**Effective electron mass, band gap and mean nearest-neighbour distance of crystals that contain copper**

Take 12 crystals that contain copper. Their effective electron mass, band gap and mean nearest-neighbour distance, as listed below, were obtained from PBE+D3(BJ) calculations in the unnamed code. The mean atomic mass is not a calculated result. It follows directly from the formula.

| crystal | electron mass (mₑ) | mean atomic mass (u) | band gap (eV) | mean nearest-neighbour distance (Å) |
|---|---|---|---|---|
| AlCuCl4 (P2/m) | 0.5 | 39 | 1.73 | 2.35 |
| KCuH2O2 (C2) | 0.9 | 23 | 2.32 | 1.40 |
| CuHClF (R3m) | 0.4 | 30 | 1.14 | 1.55 |
| GaCuCl4 (P2/m) | 0.7 | 46 | 0.67 | 2.40 |
| AlCuS2 (R-3m) | 0.4 | 39 | 1.41 | 2.20 |
| CuSbCl4 (P2/m) | 0.8 | 55 | 0.64 | 2.58 |
| LuCuCl2F2 (P4mm) | 0.4 | 58 | 0.65 | 2.30 |
| InCuBr4 (P2/m) | 0.4 | 83 | 0.36 | 2.67 |
| YCuCl2F2 (P4mm) | 0.4 | 44 | 0.83 | 2.30 |
| AlCuSe2 (R-3m) | 0.4 | 62 | 0.98 | 2.33 |
| InCuCl4 (P2/m) | 0.6 | 53 | 0.49 | 2.53 |
| AlCuO2 (R-3m) | 0.7 | 31 | 1.89 | 1.88 |

The band gap and the mean atomic mass tend to go opposite ways. A larger band gap usually comes with a lower mean atomic mass. There can be exceptions. AlCuSe2 and InCuCl4 break the pattern. The band gap of AlCuSe2 is larger: 0.98 eV against 0.49 eV. But its mean atomic mass is higher: 62 u against 53 u. The same thing happens with AlCuCl4 and CuHClF. AlCuCl4 has a band gap of 1.73 eV, and CuHClF has 1.14 eV. That gives AlCuCl4 the larger band gap. But in mean atomic mass it is 39 u against 30 u, so AlCuCl4's mean atomic mass is higher. KCuH2O2 has the largest band gap here, 2.32 eV. InCuBr4 has the smallest, 0.36 eV. Take the 4 crystals that contain aluminium as one group. Their band gap averages 1.50 eV. Everything else averages 0.89 eV. Band gaps calculated with PBE+D3(BJ) are usually smaller than measured ones.